For 8 crystals that contain gallium, the density, band gap and volume per atom were calculated with RPBE+D3. The calculations were run in VASP 6.6.1, and the results are collected in the table below. Band gaps calculated with RPBE+D3 are usually smaller than measured ones.

```json
[
  {"crystal": "GaAlAs2 (R3m)", "density (g/cm³)": 4.397, "band gap (eV)": 0.88, "volume per atom (Å³)": 23.3},
  {"crystal": "GaBi (zinc blende)", "density (g/cm³)": 6.999, "band gap (eV)": 0.00, "volume per atom (Å³)": 33.1},
  {"crystal": "Ga3AlAs4 (Amm2)", "density (g/cm³)": 4.764, "band gap (eV)": 0.66, "volume per atom (Å³)": 23.3},
  {"crystal": "GaSb (zinc blende)", "density (g/cm³)": 5.372, "band gap (eV)": 0.00, "volume per atom (Å³)": 29.6},
  {"crystal": "GaInSb2 (P3m1)", "density (g/cm³)": 5.422, "band gap (eV)": 0.00, "volume per atom (Å³)": 32.8},
  {"crystal": "AlGaIn2S6 (P-6m2)", "density (g/cm³)": 4.041, "band gap (eV)": 0.32, "volume per atom (Å³)": 21.3},
  {"crystal": "GaInS2 (Pmn2_1)", "density (g/cm³)": 4.571, "band gap (eV)": 1.59, "volume per atom (Å³)": 22.6},
  {"crystal": "Ga4SbAs3 (P3m1)", "density (g/cm³)": 5.200, "band gap (eV)": 0.00, "volume per atom (Å³)": 25.0}
]
```

Crystals with a higher density tend to have a larger volume per atom as well. The tendency does not hold for GaInS2 and GaAlAs2: GaInS2 has the higher density, 4.571 g/cm³ against 4.397 g/cm³, but a smaller volume per atom, 22.6 Å³ against 23.3 Å³. Density equals mean atomic mass over volume per atom. The mass is taken in u and the volume in Å³. The factor 1.6605 then converts the quotient to g/cm³. The density ranges from 4.041 g/cm³ for AlGaIn2S6 to 6.999 g/cm³ for GaBi.